### Crystals of the WC type, calculated volume per atom, Young's modulus, elastic constant C13 and elastic constant C33

The table lists the volume per atom, Young's modulus, elastic constant C13 and elastic constant C33 of 8 crystals of the WC type, calculated with PBE in GPAW 26.7.0.

```
crystal	volume per atom (Å³)	Young's modulus (GPa)	C13 (GPa)	C33 (GPa)
YTe	29.429	88.72	43	130.98
CdAu	19.637	48.31	89	155.07
CdAg	19.449	58.63	58	129.85
ZnCd	19.076	31.40	44	40.65
HfS	17.268	235.74	111	284.19
WP	14.673	354.99	174	513.66
MoP	14.556	336.50	151	479.77
CoRh	12.913	283.65	121	403.13
```

- The table shows a tendency for the elastic constant C13 and the volume per atom to vary in opposite directions.
- Although CdAu has a higher elastic constant C13 than ZnCd (89 GPa and 44 GPa), its volume per atom of 19.637 Å³ is larger than the 19.076 Å³ of ZnCd.
- YTe has the largest volume per atom in the table, 29.429 Å³. The smallest value, 12.913 Å³, belongs to CoRh.

Volumes calculated with PBE tend to exceed measured values by a small amount, so the resulting densities are somewhat low.